PBE calculations with VASP 6.6.1 were performed for 8 crystals that contain rhodium, and the resulting mean nearest-neighbour distance and Fermi velocity are given in the table.

| crystal | structure | mean nearest-neighbour distance (Å) | mean Fermi velocity (×10⁵ m/s) |
|---|---|---|---|
| Al2CuRh | Heusler | 2.5991 | 8.4 |
| Al3Rh | P4/mmm | 2.6598 | 7.2 |
| MnRhBiAs | P3m1 | 2.6104 | 4.4 |
| TaAlCoRh | P4mm | 2.5615 | 4.1 |
| MnRh2Ge | Heusler | 2.6313 | 3.8 |
| AgRh3 | P4/mmm | 2.6837 | 3.7 |
| CuRh | R-3m | 2.6387 | 3.3 |
| CoRh | NiAs type | 2.6023 | 2.9 |

The highest Fermi velocity is found for Al2CuRh (8.4 ×10⁵ m/s), the lowest for CoRh (2.9 ×10⁵ m/s). The mean nearest-neighbour distance and the Fermi velocity of the listed crystals do not appear to be correlated in any clear way.

A mean Fermi velocity of 6.6 ×10⁵ m/s is found for the 3 crystals that contain aluminium, and of 3.6 ×10⁵ m/s for the others. Similar mean nearest-neighbour distances are obtained for Al2CuRh and CoRh (2.5991 Å against 2.6023 Å), whereas their Fermi velocities are clearly distinct (8.4 ×10⁵ m/s against 2.9 ×10⁵ m/s).